Surface energy, ionisation energy, mean nearest-neighbour distance and minimum direct gap in a set of films with (110) faces that contain oxygen

The table below lists the surface energy, ionisation energy, mean nearest-neighbour distance and minimum direct gap of 17 films with (110) faces that contain oxygen, all calculated with r2SCAN in VASP.

| crystal | crystal structure | film | surface energy (J/m²) | ionisation energy (eV) | mean nearest-neighbour distance (Å) | minimum direct gap (eV) |
|---|---|---|---|---|---|---|
| CdO(110) | zinc blende | 5.4 Å | 0.9 | 5.656 | 2.1218 | 1.024 |
| NaSbO2(110) | C2/c | 9.2 Å | 0.4 | 4.201 | 2.0492 | 2.214 |
| LaSO(110) | Cmce | 8.1 Å | 1.0 | 3.930 | 2.1971 | 2.418 |
| Ba2YNbO6(110) | Fm-3m | 9.0 Å | 1.4 | 5.501 | 2.1531 | 2.722 |
| GeO2(110) | I-42d | 9.0 Å | 1.6 | 8.463 | 1.7155 | 2.863 |
| ZrHfO4(110) | I4_1/a | 5.4 Å | 1.9 | 5.595 | 2.0569 | 3.342 |
| HfO2(110) | I4_1/amd | 4.2 Å | 2.1 | 5.571 | 1.9499 | 3.431 |
| PaYO4(110) | I4_1/amd | 3.8 Å | 1.2 | 5.577 | 2.1511 | 3.488 |
| Ta2O5(110) | C2/c | 9.1 Å | 1.1 | 6.855 | 1.8881 | 3.497 |
| ZrO2(110) | I4_1/amd | 7.1 Å | 1.8 | 6.116 | 2.0013 | 3.755 |
| SiGeO4(110) | I4_1md | 8.6 Å | 1.2 | 8.889 | 1.7617 | 3.758 |
| ScAsO4(110) | I4_1/amd | 9.5 Å | 1.0 | 8.242 | 1.7680 | 4.072 |
| Si2N2O(110) | Cmc2_1 | 4.7 Å | 2.0 | 7.003 | 1.6272 | 4.119 |
| YAsO4(110) | I4_1/amd | 7.5 Å | 1.0 | 7.892 | 1.7959 | 4.232 |
| Li2SiO3(110) | Cmc2_1 | 14.0 Å | 1.1 | 6.023 | 1.7028 | 5.044 |
| LuPO4(110) | I4_1/amd | 7.2 Å | 1.1 | 7.786 | 1.6566 | 5.175 |
| SiO2(110) | C222_1 | 4.4 Å | 0.7 | 8.768 | 1.6231 | 6.404 |

- The minimum direct gap spans from 1.024 eV for CdO(110) up to 6.404 eV for SiO2(110).
- The mean nearest-neighbour distance and the minimum direct gap tend to run against each other. Where the mean nearest-neighbour distance is larger, the minimum direct gap is mostly smaller.
- One exception is ZrO2(110) compared with GeO2(110). Although the mean nearest-neighbour distance of ZrO2(110) is larger, at 2.0013 Å against 1.7155 Å, its minimum direct gap of 3.755 eV is larger than the 2.863 eV of GeO2(110).
- The 4 crystals that contain silicon have a mean minimum direct gap of 4.831 eV, the others one of 3.249 eV.
- Compare GeO2(110) with Li2SiO3(110). The mean nearest-neighbour distance is almost equal (1.7155 Å against 1.7028 Å), while the minimum direct gap is 2.863 eV for the one and 5.044 eV for the other.